The table below lists the formation energy and density of states near the Fermi level of 6 crystals of space group Cmm2, as calculated with LDA in Quantum ESPRESSO. The values of mean atomic mass were taken from the formulas and are not outputs of the calculations.

```
crystal    formation energy (eV/atom)  DOS within 0.2 eV of the Fermi level (states/eV per atom)  mean atomic mass (u)
WTeSe3O3                        −0.61                                                      0.604                 74.54
NbMo                            −0.07                                                      0.610                 94.43
TiTaNbMo3                       −0.10                                                      0.897                101.60
TaNbWMo3                        −0.08                                                      0.508                124.26
TiTaWMo                         −0.08                                                      1.023                127.15
TiTaW2                          −0.02                                                      1.086                149.12
```

A tendency is apparent: where the density of states near the Fermi level is higher, the mean atomic mass is usually higher as well. This does not hold for NbMo and TaNbWMo3. The density of states near the Fermi level is 0.610 states/eV per atom for NbMo and 0.508 states/eV per atom for TaNbWMo3, whereas the mean atomic mass is 94.43 u for NbMo and 124.26 u for TaNbWMo3, so that the mean atomic mass of NbMo is lower. For the 3 crystals in the table that contain titanium, the mean density of states near the Fermi level amounts to 1.002 states/eV per atom. The remaining crystals average 0.574 states/eV per atom. At 1.086 states/eV per atom, the density of states near the Fermi level of TiTaW2 is the highest in this set. That of TaNbWMo3, at 0.508 states/eV per atom, is the lowest.